# Crystals of space group Pm-3m that contain nitrogen: Young's modulus, bulk modulus and elastic constant C11

This table lists 14 crystals of space group Pm-3m that contain nitrogen. For each one it gives the Young's modulus, bulk modulus and elastic constant C11. All values were calculated with MACE-MPA-0 in MACE.

| crystal | Young's modulus (GPa) | bulk modulus (GPa) | C11 (GPa) |
|---|---|---|---|
| Ca3SbN | 106 | 59.35 | 112 |
| La3InN | 84 | 63.14 | 105 |
| La3AlN | 88 | 64.36 | 114 |
| Ca3PN | 117 | 69.21 | 134 |
| La3GaN4 | 129 | 115.59 | 166 |
| ZrIn3N4 | 182 | 158.33 | 235 |
| Cr3GaN | 202 | 210.75 | 352 |
| Cr3AlN | 192 | 217.42 | 368 |
| ZrV3N4 | 240 | 236.91 | 419 |
| Zr4CN3 | 388 | 245.95 | 498 |
| HfTi3N4 | 376 | 259.89 | 531 |
| Hf3InN4 | 277 | 264.27 | 444 |
| HfNb3N4 | 198 | 311.44 | 581 |
| TaNb3N4 | 137 | 335.28 | 617 |

Now compare the elastic constant C11 with the Young's modulus. A higher elastic constant C11 mostly comes with a higher Young's modulus. But look at TaNb3N4 and ZrV3N4. TaNb3N4 has the higher elastic constant C11, 617 GPa against 419 GPa. Yet its Young's modulus is lower: 137 GPa against 240 GPa. Now group them. Crystals that contain lanthanum: 3 of them, mean Young's modulus 100 GPa. All the others: mean Young's modulus 220 GPa.